GPAW 26.7.0 was used to calculate the electron affinity and ionisation energy of 11 films with (11-20) faces with HSE06@PBE, and the results were entered in the table. Structural relaxation had been carried out earlier with a different method, PBEsol.

| crystal | crystal structure | film | electron affinity (eV) | ionisation energy (eV) |
|---|---|---|---|---|
| GaBP2(11-20) | P3m1 | 5.2 Å | 5.0 | 5.763 |
| MgZnSe2(11-20) | R3m | 4.1 Å | 3.1 | 6.772 |
| GaInN2(11-20) | – | 8 Å, In at the surface | 4.5 | 6.129 |
| AlGaSbAs(11-20) | – | 8 Å, Sb at the surface | 3.8 | 4.855 |
| MgCdSe2(11-20) | R-3m | 7.9 Å | 4.2 | 5.578 |
| GaBiO3(11-20) | R3c | 11.0 Å | 3.8 | 7.331 |
| GaAlSb2(11-20) | R3m | 13.0 Å | 3.8 | 4.919 |
| AlInTeC(11-20) | R3m | 7.7 Å | 3.7 | 5.322 |
| Ca2NCl(11-20) | R-3m | 5.4 Å | 1.9 | 3.391 |
| NaInSe2(11-20) | R-3m | 4.0 Å | 3.1 | 6.191 |
| Pb2TeS(11-20) | P3m1 | 6.5 Å | 4.0 | 4.896 |

The ionisation energy of a crystal here gave no useful indication of its electron affinity. With an ionisation energy of 6.129 eV, GaInN2(11-20) was close to NaInSe2(11-20) (6.191 eV), but its electron affinity of 4.5 eV differed clearly from the 3.1 eV of NaInSe2(11-20).